Calculated band gap and formation energy of crystals that contain iodine

The table lists 14 crystals that contain iodine with their band gap and formation energy, calculated with PBE in GPAW.

```
crystal      structure  band gap (eV)  formation energy (eV/atom)
Cd2AsI            R-3m          0.000                      -0.234
KSrI3           P4/mbm          3.465                      -1.720
K2ReI3Cl3         Fmm2          0.765                      -1.032
Cs3ScI6          Fm-3m          2.466                      -1.553
Hg2AsI            P3m1          0.000                      -0.153
Ba2SeI2           Ibam          2.602                      -1.905
Sb2Se8I           I422          0.000                       0.048
Cs2PtI3Cl3         R3m          1.154                      -1.127
Cs2Pb2I3Cl3       Pmmm          1.302                      -1.330
CsGeI2Br          Fmmm          1.425                      -0.995
InI           P6_3/mmc          2.115                      -0.534
Hg2BiI             R3m          0.000                      -0.130
BaSnAsI           Pmm2          0.000                      -0.684
Rb2Sr2I3Cl3       Pmmm          3.562                      -1.983
```

Of all entries, the formation energy is highest for Sb2Se8I, at 0.048 eV/atom, and lowest for Rb2Sr2I3Cl3, at -1.983 eV/atom. As a rule, the formation energy falls as the band gap rises in this table. Against the tendency, the formation energy of InI is higher than that of K2ReI3Cl3 (-0.534 eV/atom against -1.032 eV/atom), although InI has the larger band gap (2.115 eV against 0.765 eV). A further exception is found for CsGeI2Br and Cs2PtI3Cl3: CsGeI2Br has the larger band gap (1.425 eV against 1.154 eV), yet its formation energy is higher than that of Cs2PtI3Cl3 (-0.995 eV/atom against -1.127 eV/atom). Split by whether they contain arsenic, the crystals give mean formation energies of -0.357 eV/atom (3 crystals) and -1.115 eV/atom (the rest).